# Calculated mean nearest-neighbour distance, surface energy and band gap of films that contain germanium

The following table gathers calculated values of the mean nearest-neighbour distance, surface energy and band gap for 7 films that contain germanium. All of them come from PBE+D3(BJ) calculations carried out in CP2K.

| crystal | crystal structure | film | mean nearest-neighbour distance (Å) | surface energy (J/m²) | band gap (eV) |
|---|---|---|---|---|---|
| GeO2(0001) | P3_221 | 5.7 Å | 1.715 | 1.728 | 1.9 |
| GeSnO4(100) | P-42_1m | 9.2 Å | 1.920 | 1.215 | 1.3 |
| Ga2SiGeO7(010) | Cm | 4.1 Å | 1.787 | 1.852 | 0.7 |
| Ge3N4(0001) | P6_3/m | 4.7 Å | 1.806 | 2.245 | 0.3 |
| GeSnPbC(11-20) | R3m | 8.1 Å | 2.336 | 0.804 | 0.3 |
| SiGeC(010) | Imm2 | 3.4 Å | 1.958 | 1.083 | 0.2 |
| Si2GeC(11-20) | R3m | 7.0 Å | 1.995 | 1.429 | 0.0 |

In this set, no crystal exceeds Ge3N4(0001) in surface energy (2.245 J/m²), and none falls below GeSnPbC(11-20) (0.804 J/m²). On the whole, the mean nearest-neighbour distance is smaller in crystals whose surface energy is higher, although not in every case. The tendency breaks down for Ge3N4(0001) and GeO2(0001): Ge3N4(0001) has the higher surface energy of the two (2.245 J/m² against 1.728 J/m²), yet its mean nearest-neighbour distance (1.806 Å) is larger than that of GeO2(0001) (1.715 Å).